## Table of lattice thermal conductivity at 300 K and Young's modulus for crystals that contain zinc

Calculations with PET-OMat-S+D3(BJ) in UPET were carried out for 9 crystals that contain zinc, and the resulting lattice thermal conductivity at 300 K and Young's modulus are collected in the table. The mean atomic mass in the table is not a result of the calculations but follows directly from the formula.

```
crystal       structure  lattice thermal conductivity at 300 K (W/(m K))  mean atomic mass (u)  Young's modulus (GPa)
CsZnSb            P-6m2                                                2                 106.7                   43.0
Zn2HgS3             R3m                                                2                  71.3                   69.4
Zn3HgSeS3           R3m                                                3                  71.5                   67.9
LiZnAs     half-Heusler                                                8                  49.1                  115.1
Zn2TeSe           I-42d                                               10                  84.3                   62.5
LiZnP      half-Heusler                                               12                  34.4                  147.2
Zn3BeSeS3           R3m                                               17                  47.5                   96.6
Zn2BeS3            P3m1                                               22                  39.3                  100.4
ZnO         zinc blende                                               54                  40.7                  106.5
```

In terms of Young's modulus, LiZnP comes out on top with 147.2 GPa, and CsZnSb at the bottom with 43.0 GPa. Where a crystal has a higher Young's modulus than another, its mean atomic mass is in most cases lower. Exceptions exist, such as LiZnAs compared with Zn2BeS3. The Young's modulus of LiZnAs (115.1 GPa) is higher than that of Zn2BeS3 (100.4 GPa), but its mean atomic mass (49.1 u) is higher than 39.3 u.